# Crystals that contain lead: Young's modulus, density and elastic constant C33

This table holds calculated values of the Young's modulus, density and elastic constant C33 for 21 crystals that contain lead, obtained with LDA in SIESTA. The mean atomic mass is given by the formula and is not a calculated result.

| crystal | Young's modulus (GPa) | density (g/cm³) | mean atomic mass (u) | C33 (GPa) |
|---|---|---|---|---|
| SiPbC2 (R3m) | 243.58 | 7.73 | 64.8 | 345.3 |
| ZrPbN2 (R-3m) | 266.22 | 9.45 | 81.6 | 340.2 |
| ScTaPb2O6 (P4/mmm) | 235.21 | 9.43 | 73.6 | 338.3 |
| GaPb2SbO6 (P4/mmm) | 252.61 | 9.43 | 70.2 | 285.3 |
| GePbC2 (P-4m2) | 228.05 | 8.55 | 76.0 | 220.8 |
| AlPbS2F (P4/mmm) | 158.48 | 6.20 | 63.5 | 207.5 |
| SnPb2TeSe2 (I4/mmm) | 76.43 | 7.81 | 136.4 | 147.5 |
| Si6SnPb (R3m) | 103.08 | 4.39 | 61.8 | 130.5 |
| MgPbSe2 (R-3m) | 86.19 | 6.70 | 97.4 | 102.3 |
| SiPbBiSb (R3m) | 40.28 | 7.78 | 141.5 | 98.0 |
| CdPbSe2 (R-3m) | 77.48 | 8.00 | 119.4 | 94.9 |
| PtPb2 (P-3m1) | 42.20 | 13.51 | 203.2 | 91.2 |
| Pb3SeS2 (P-3m1) | 87.53 | 8.04 | 127.4 | 88.2 |
| SrPbSe2 (R-3m) | 75.35 | 6.54 | 113.2 | 80.7 |
| Pb2TeSe (R-3m) | 76.41 | 8.45 | 155.2 | 75.3 |
| Pb3Te2Se (P-3m1) | 76.03 | 8.45 | 159.3 | 73.6 |
| Ge2Pb3C (I-4m2) | 50.04 | 8.07 | 129.8 | 71.5 |
| GeSnPb2 (P-4m2) | 44.96 | 7.32 | 151.4 | 56.7 |
| BaPb2P2 (P-3m1) | 23.43 | 7.05 | 122.7 | 52.6 |
| SnPbO2 (P4mm) | 57.97 | 8.30 | 89.5 | 34.3 |
| PbO (P4/nmm) | 39.25 | 9.67 | 111.6 | 21.0 |

SiPbC2 has the highest elastic constant C33 in the table, 345.3 GPa, and PbO has the lowest, 21.0 GPa. In most cases, a crystal with a higher elastic constant C33 also has a higher Young's modulus. The tendency does not hold for SiPbBiSb and Pb3Te2Se. With 98.0 GPa against 73.6 GPa, SiPbBiSb has the higher elastic constant C33, yet its Young's modulus is lower: 40.28 GPa against 76.03 GPa.

The calculations do not establish that all of these crystals can be made. Several of them exist only in theory.